For 8 point defects in crystals that contain mercury, we calculated the defect formation energy, maximum shift of a host atom and outward shift of the neighbours with PET-MAD-S 1.6 in UPET 0.3.1, and the results are collected below.

```
crystal     crystal structure                                                                  defect  defect formation energy (eV)  max. shift of a host atom (Å)  mean outward shift of neighbours (Å)
ZnCdHg2Te4                I-4                       Zn-on-Hg antisite (site 2 of 2), cell of 32 atoms                          -0.6                          0.150                                -0.148
LiHg3                P6_3/mmc  Li vacancy, +1.2% biaxial strain in the (0001) plane, cell of 23 atoms                           0.2                          0.049                                -0.031
Sr3Hg2                 P4/mbm                              Sr vacancy (4-fold site), cell of 29 atoms                           0.9                          0.211                                 0.195
Cd5HgS6                  P3m1                       Hg-on-Cd antisite (site 3 of 5), cell of 36 atoms                           1.2                          0.046                                 0.021
CdHgSeS                   R3m                                            Se vacancy, cell of 27 atoms                           1.4                          0.761                                -0.385
HgCdTe2                   R3m                              Hg vacancy (site 2 of 2), cell of 31 atoms                           1.6                          0.265                                -0.259
MgHgS2                  P-4m2                                             S vacancy, cell of 31 atoms                           2.3                          0.790                                -0.267
ZnCd2HgSe4               P3m1                                            Zn vacancy, cell of 31 atoms                           3.2                          0.237                                -0.060
```

The Zn vacancy in ZnCd2HgSe4 has the highest defect formation energy in the table, at 3.2 eV, while the Zn-on-Hg antisite in ZnCdHg2Te4 has the lowest defect formation energy, at -0.6 eV. Crystals with a larger maximum shift of a host atom mostly show a higher defect formation energy as well, with some exceptions. One exception is the Zn-on-Hg antisite in ZnCdHg2Te4 against the Hg-on-Cd antisite in Cd5HgS6: the Zn-on-Hg antisite in ZnCdHg2Te4 has the larger maximum shift of a host atom (0.150 Å against 0.046 Å), yet its defect formation energy is lower, at -0.6 eV compared with 1.2 eV. The Se vacancy in CdHgSeS and the Zn vacancy in ZnCd2HgSe4 go against the tendency as well. With 0.761 Å, the Se vacancy in CdHgSeS has the larger maximum shift of a host atom (the figure for the Zn vacancy in ZnCd2HgSe4 is 0.237 Å), but at 1.4 eV its defect formation energy is lower than that of the Zn vacancy in ZnCd2HgSe4, 3.2 eV.

The defects are neutral, and their energies are for atoms exchanged with the pure elements.